## Computed density and volume per atom across crystals of space group P4/mmm

For this table we calculated the density and volume per atom of 10 crystals of space group P4/mmm, using SevenNet-0 as implemented in SevenNet. Unlike the other columns, the mean atomic mass is worked out from the formula alone.

\begin{tabular}{lrrr}
\hline
crystal & mean atomic mass (u) & density (g/cm³) & volume per atom (Å³) \\
\hline
NaSbS2 & 52.22 & 3.985 & 21.76 \\
Ca2ZrHfO6 & 44.59 & 5.241 & 14.13 \\
SrFeNO2 & 37.89 & 5.258 & 11.97 \\
CaTe3 & 105.72 & 5.372 & 32.68 \\
La2ScAlO6 & 44.58 & 6.019 & 12.30 \\
LuScAl2O6 & 36.99 & 6.230 & 9.86 \\
NaLiTa2O6 & 48.78 & 6.457 & 12.54 \\
SrEuO2 & 67.89 & 6.613 & 17.05 \\
Fe2Co3Ni5 & 58.20 & 8.731 & 11.07 \\
Fe5Ni2Pt3 & 98.19 & 12.670 & 12.87 \\
\hline
\end{tabular}

If you sort by volume per atom, CaTe3 comes out on top with 32.68 Å³, while LuScAl2O6 sits at the bottom with 9.86 Å³. Looking at volume per atom and mean atomic mass side by side, most crystals with a larger volume per atom also show a higher mean atomic mass. One exception is NaSbS2. Its volume per atom is larger than that of Fe5Ni2Pt3 (21.76 Å³ against 12.87 Å³), yet its mean atomic mass is lower (52.22 u against 98.19 u).